This table collects calculated density and density of states near the Fermi level for 14 crystals of space group Pmma, obtained with PBE in VASP.

```
crystal  density (g/cm³)  DOS within 0.2 eV of the Fermi level (states/eV per atom)
TiCu                 6.4                                                      1.107
HfPtSi2             10.9                                                      0.505
TiPt                12.9                                                      1.019
TaNbP2               8.6                                                      0.600
IrW                 20.6                                                      0.624
Si3Sn                3.6                                                      0.150
Pt2SiGe             13.0                                                      0.185
HfPdSi2              8.7                                                      0.481
Hf2SiGe              9.3                                                      0.334
PdGe                 8.2                                                      0.359
HfNiSi2              8.0                                                      0.431
ScVSi2               4.1                                                      0.882
Te                   6.4                                                      0.565
VMoC2                7.1                                                      0.627
```

The density of states near the Fermi level and the density appear unrelated across these crystals. For the 3 crystals that contain germanium, the mean density of states near the Fermi level is 0.293 states/eV per atom, against 0.636 states/eV per atom for the rest. In the series HfNiSi2 0.431 states/eV per atom, HfPdSi2 0.481 states/eV per atom, HfPtSi2 0.505 states/eV per atom, the density of states near the Fermi level rises at each step down the group.